The table lists c-axis Drude plasma energy and basal-plane product of resistivity and mean free path for 16 crystals of space group P-3m1, all calculated with PBEsol in Quantum ESPRESSO 7.5.

| crystal | c-axis Drude plasma energy (eV) | basal-plane product of resistivity and mean free path (×10⁻¹⁶ Ω m²) |
|---|---|---|
| CaAl2Si2 | 1.86 | 44.18 |
| Ti2RuC2N | 4.41 | 16.63 |
| ZrTi | 2.73 | 14.36 |
| HfWC2 | 4.09 | 14.22 |
| Al3NiRu2 | 4.54 | 13.96 |
| HfTaC2 | 4.99 | 12.37 |
| YAl2Si2 | 1.72 | 12.18 |
| Al3NiCu2 | 6.36 | 11.72 |
| TiNb2C3 | 6.31 | 9.32 |
| Al3NiRh2 | 5.29 | 9.28 |
| Al3CoRu2 | 5.33 | 8.83 |
| ZrHf2CN2 | 6.91 | 8.47 |
| TiAl | 2.52 | 8.36 |
| Hf2NbCN2 | 5.64 | 7.96 |
| TaNb2C3 | 7.14 | 7.74 |
| NiRh2 | 7.42 | 4.01 |

The c-axis Drude plasma energy broadly runs against the basal-plane product of resistivity and mean free path: a larger basal-plane product of resistivity and mean free path usually comes with a lower c-axis Drude plasma energy. Ti2RuC2N goes against this: its basal-plane product of resistivity and mean free path is larger than that of YAl2Si2 (16.63 ×10⁻¹⁶ Ω m² against 12.18 ×10⁻¹⁶ Ω m²), yet its c-axis Drude plasma energy of 4.41 eV is higher than the 1.72 eV of YAl2Si2. CaAl2Si2 has the largest basal-plane product of resistivity and mean free path, at 44.18 ×10⁻¹⁶ Ω m². NiRh2 has the smallest, at 4.01 ×10⁻¹⁶ Ω m².